The density of states near the Fermi level and work function listed here for 8 films with (101) faces are calculated values (WC, GPAW 26.7.0). All crystal structures had been relaxed with PBE before these calculations.

```
crystal,crystal structure,film,DOS within 0.2 eV of the Fermi level (states/eV per atom),work function (eV)
CuO(101),P4_2/mmc,5.1 Å,0.709,5.701
PdPt(101),P4/mmm,11.4 Å,2.055,5.540
FeNi2Ru(101),–,"8 Å, Ru at the surface",1.207,5.283
WSi2(101),I4/mmm,12.0 Å,0.437,5.078
FeNi(101),–,"8 Å, Fe at the surface",0.931,4.988
Al2Cu(101),I4/mcm,3.8 Å,0.505,4.486
Ti3H4F2(101),–,"8 Å, F at the surface",0.558,4.296
Ti3H4Cl2(101),–,"8 Å, Cl at the surface",0.423,3.855
```

Crystals with a higher density of states near the Fermi level tend to have a larger work function. The tendency fails for FeNi2Ru(101) compared with CuO(101). Its density of states near the Fermi level is higher (1.207 states/eV per atom against 0.709 states/eV per atom), but its work function is smaller (5.283 eV against 5.701 eV). Ti3H4F2(101) is another exception: its density of states near the Fermi level is higher than that of WSi2(101) (0.558 states/eV per atom against 0.437 states/eV per atom), yet its work function, 4.296 eV, is smaller than the 5.078 eV of WSi2(101).